Listed below are the volume per atom, elastic constant C12 and Young's modulus of 16 crystals of two elements. The values were calculated with UPET at the PET-OMat-S level. The mean atomic mass is not a calculated result but follows directly from the chemical formula.

| crystal | structure | mean atomic mass (u) | volume per atom (Å³) | C12 (GPa) | Young's modulus (GPa) |
|---|---|---|---|---|---|
| PbSb | rock salt | 164.48 | 32.287 | 16 | 20.29 |
| GeSn | P3m1 | 95.67 | 30.191 | 27 | 61.79 |
| Ge7Sn5 | P3 | 91.83 | 29.007 | 31 | 72.78 |
| Ge3Pb | P-4m2 | 106.27 | 28.549 | 25 | 60.25 |
| CaMg2 | P6_3/mmc | 29.56 | 28.218 | 23 | 35.56 |
| PdTe2 | CdI2 type | 120.54 | 25.355 | 44 | 70.18 |
| Nb3Ir | Pm-3n | 117.73 | 17.334 | 112 | 277.60 |
| Y2O3 | P-4m2 | 45.16 | 15.856 | 100 | 145.98 |
| Al2Pt | I4/mmm | 83.01 | 15.316 | 143 | 129.87 |
| NaN3 | R-3m | 16.25 | 15.203 | 8 | 21.57 |
| Ta2Cu3 | I4/mmm | 110.51 | 14.413 | 146 | 104.34 |
| CuRu | CsCl type | 82.31 | 12.851 | 200 | 183.17 |
| VSi2 | P6_422 | 35.70 | 12.810 | 56 | 319.91 |
| Fe4Pt | I4/mmm | 83.69 | 12.661 | 128 | 160.72 |
| TaCo2 | cubic Laves | 99.61 | 12.630 | 149 | 292.56 |
| ZrN | rock salt | 52.62 | 12.134 | 116 | 328.13 |

A broad positive correlation between elastic constant C12 and Young's modulus is observed, with a higher elastic constant C12 mostly going together with a higher Young's modulus. An exception is provided by Ta2Cu3 and VSi2: Ta2Cu3 has the higher elastic constant C12 (146 GPa against 56 GPa), yet its Young's modulus is lower (104.34 GPa against 319.91 GPa). The 3 crystals that contain germanium show a mean elastic constant C12 of 28 GPa, compared with 95 GPa for the remaining ones.